The following 8 crystals of two elements were calculated with PBE in VASP. The table gives their formation energy and net spin moment per atom. The mean atomic mass is not a calculated result but follows directly from the formula.

<table>
<tr><th>crystal</th><th>structure</th><th>formation energy (eV/atom)</th><th>mean atomic mass (u)</th><th>net moment per atom (μB)</th></tr>
<tr><td>Fe4Ni</td><td>R-3m</td><td>0.03</td><td>56</td><td>2.216</td></tr>
<tr><td>Mn5Sn3</td><td>P6_3/mcm</td><td>0.18</td><td>79</td><td>1.885</td></tr>
<tr><td>Fe3Ni2</td><td>C2/m</td><td>0.01</td><td>57</td><td>1.803</td></tr>
<tr><td>FeNi</td><td>P4/nmm</td><td>−0.02</td><td>57</td><td>1.544</td></tr>
<tr><td>Fe3C2</td><td>Pnma</td><td>0.13</td><td>38</td><td>0.791</td></tr>
<tr><td>FeAg3</td><td>Pmm2</td><td>0.29</td><td>95</td><td>0.743</td></tr>
<tr><td>Ni5Au3</td><td>I4/mmm</td><td>0.12</td><td>111</td><td>0.276</td></tr>
<tr><td>TaCo2</td><td>P6_3/mmc</td><td>−0.21</td><td>100</td><td>0.258</td></tr>
</table>

Crystals with a larger net spin moment per atom tend to have a lower mean atomic mass, though not without exception. One exception is Mn5Sn3 compared with Fe3C2. Its net spin moment per atom of 1.885 μB exceeds the 0.791 μB of Fe3C2, while its mean atomic mass of 79 u is higher than the 38 u of Fe3C2. The net spin moment per atom ranges from 0.258 μB for TaCo2 to 2.216 μB for Fe4Ni.